## Single layers that contain sulfur: ionisation energy, band gap and electron affinity

The table lists the ionisation energy, band gap and electron affinity of 10 single layers that contain sulfur, calculated with WC in Quantum ESPRESSO 7.5. The crystal structures had been relaxed with PBEsol before these calculations.

| crystal | ionisation energy (eV) | band gap (eV) | electron affinity (eV) |
|---|---|---|---|
| SnS | 4.48 | 1.3 | 3.22 |
| Hf2SnS6 | 6.52 | 1.0 | 5.48 |
| GeS | 4.61 | 1.2 | 3.39 |
| Ge2SeS | 4.40 | 1.0 | 3.38 |
| ZrSeS | 5.74 | 0.6 | 5.18 |
| GeSn2S3 | 4.58 | 1.3 | 3.24 |
| SnPbSeS | 4.19 | 1.0 | 3.16 |
| ZrHf2S6 | 6.34 | 1.1 | 5.25 |
| HfSeS | 5.70 | 0.7 | 5.04 |
| Pt3Se4S2 | 5.85 | 1.5 | 4.39 |

Crystals with a higher ionisation energy mostly had a larger electron affinity as well. SnS was an exception when compared with Ge2SeS. Its ionisation energy was higher, 4.48 eV against 4.40 eV, and yet its electron affinity was smaller, 3.22 eV against 3.38 eV.